This table brings together 19 crystals that contain gallium and their mean nearest-neighbour distance, formation energy, bulk modulus and shear modulus. The numbers come from MACE-MPA-0 calculations run in MACE.

```
crystal              mean nearest-neighbour distance (Å)  formation energy (eV/atom)  bulk modulus (GPa)  shear modulus (GPa)
GaInSbN (P3m1)                                    2.2061                      0.0741                  55                 20.0
Al2GaBSb4 (Pmm2)                                  2.5583                      0.0584                  57                 23.8
GaIn10Sn (C2)                                     3.2676                      0.0164                  34                  2.3
GaCo6PdN2 (P4/mmm)                                2.0091                     -0.0996                 222                 73.7
AlGa3InSb5 (Imm2)                                 2.7051                     -0.1497                  48                 23.8
Ga2PN (Pmn2_1)                                    2.0940                     -0.2289                  65                 36.1
Ga2In2SbAsP2 (Pmm2)                               2.5148                     -0.2343                  58                 26.3
Ga5As2P2N (R3m)                                   2.2836                     -0.2613                  75                 29.7
Ga3SbAsP (P3m1)                                   2.4593                     -0.2663                  59                 30.3
AlGa4SbAs4 (Cm)                                   2.4993                     -0.3197                  60                 30.0
BaAl2Ga2 (Imm2)                                   2.8430                     -0.3489                  50                 28.4
ScHfAlGa (Imma)                                   2.9513                     -0.4235                  92                 57.4
Al2GaBN4 (Pmm2)                                   1.8115                     -0.9381                 213                116.4
Al2GaN3 (Cmc2_1)                                  1.9116                     -1.1513                 174                107.0
Zn3AlGa2In3O12 (Cm)                               1.9888                     -1.9278                 153                 57.2
AlGa2InO6 (P-3m1)                                 1.9814                     -2.1218                 175                 71.0
Al4Ga3InO12 (R3)                                  1.9095                     -2.5150                 205                105.5
AlGaB2O6 (R32)                                    1.5056                     -2.5717                 198                111.5
AlGaB2O6 (R-3)                                    1.5076                     -2.5747                 197                110.8
```

On the whole, crystals with a larger mean nearest-neighbour distance have a lower shear modulus, though not every pair follows this. Not all crystals follow this pattern. The mean nearest-neighbour distance is larger for ScHfAlGa (2.9513 Å) than for GaInSbN (2.2061 Å), whereas the shear modulus of ScHfAlGa (57.4 GPa) is higher than that of GaInSbN (20.0 GPa).